### Table of mean nearest-neighbour distance and shear modulus for crystals that contain tellurium

I calculated the mean nearest-neighbour distance and shear modulus of 16 crystals that contain tellurium with PET-OMAD-S, using UPET, and put the results in the table below. The mean atomic mass column comes straight from the chemical formula, not from the calculations.

```json
[
  {"crystal": "Sc2GeTe4 (Cmme)", "mean nearest-neighbour distance (Å)": 2.89, "mean atomic mass (u)": 96, "shear modulus (GPa)": 30},
  {"crystal": "Cd3SnTe4 (I4/mmm)", "mean nearest-neighbour distance (Å)": 3.01, "mean atomic mass (u)": 121, "shear modulus (GPa)": 23},
  {"crystal": "Sc4Te3Se3 (C2)", "mean nearest-neighbour distance (Å)": 2.72, "mean atomic mass (u)": 80, "shear modulus (GPa)": 16},
  {"crystal": "InCuTe2 (P-4m2)", "mean nearest-neighbour distance (Å)": 2.63, "mean atomic mass (u)": 108, "shear modulus (GPa)": 17},
  {"crystal": "Ga2Tl2Te3Se (Cmmm)", "mean nearest-neighbour distance (Å)": 2.76, "mean atomic mass (u)": 126, "shear modulus (GPa)": 14},
  {"crystal": "Zn3Te2Se (P3m1)", "mean nearest-neighbour distance (Å)": 2.53, "mean atomic mass (u)": 88, "shear modulus (GPa)": 25},
  {"crystal": "CdTe (rock salt)", "mean nearest-neighbour distance (Å)": 3.00, "mean atomic mass (u)": 120, "shear modulus (GPa)": 21},
  {"crystal": "Zn4Te3Se (P3m1)", "mean nearest-neighbour distance (Å)": 2.56, "mean atomic mass (u)": 90, "shear modulus (GPa)": 24},
  {"crystal": "Zn2TeSe (P3m1)", "mean nearest-neighbour distance (Å)": 2.49, "mean atomic mass (u)": 84, "shear modulus (GPa)": 25},
  {"crystal": "BeTe (rock salt)", "mean nearest-neighbour distance (Å)": 2.65, "mean atomic mass (u)": 68, "shear modulus (GPa)": 34},
  {"crystal": "ZnBeTeSe (Ima2)", "mean nearest-neighbour distance (Å)": 2.36, "mean atomic mass (u)": 70, "shear modulus (GPa)": 33},
  {"crystal": "InSbTe2 (R-3m)", "mean nearest-neighbour distance (Å)": 3.11, "mean atomic mass (u)": 123, "shear modulus (GPa)": 18},
  {"crystal": "Te3Se (Im-3m)", "mean nearest-neighbour distance (Å)": 3.06, "mean atomic mass (u)": 115, "shear modulus (GPa)": 9},
  {"crystal": "MoTe2O9 (Cmmm)", "mean nearest-neighbour distance (Å)": 1.93, "mean atomic mass (u)": 41, "shear modulus (GPa)": 89},
  {"crystal": "Hg6TeSe2S3 (Cm)", "mean nearest-neighbour distance (Å)": 2.59, "mean atomic mass (u)": 132, "shear modulus (GPa)": 13},
  {"crystal": "Zn5TeSeS3 (C222)", "mean nearest-neighbour distance (Å)": 2.38, "mean atomic mass (u)": 63, "shear modulus (GPa)": 30}
]
```

Crystals with a higher mean atomic mass mostly have a lower shear modulus, though not in every case. I'd point to Sc2GeTe4 and Sc4Te3Se3 as one exception. The mean atomic mass is 96 u for Sc2GeTe4 and 80 u for Sc4Te3Se3, while the shear modulus is 30 GPa for Sc2GeTe4 and 16 GPa for Sc4Te3Se3, so the shear modulus of Sc2GeTe4 is higher despite its higher mean atomic mass. Of all the entries, MoTe2O9 comes out with the highest shear modulus (89 GPa), while the lowest shear modulus belongs to Te3Se (9 GPa).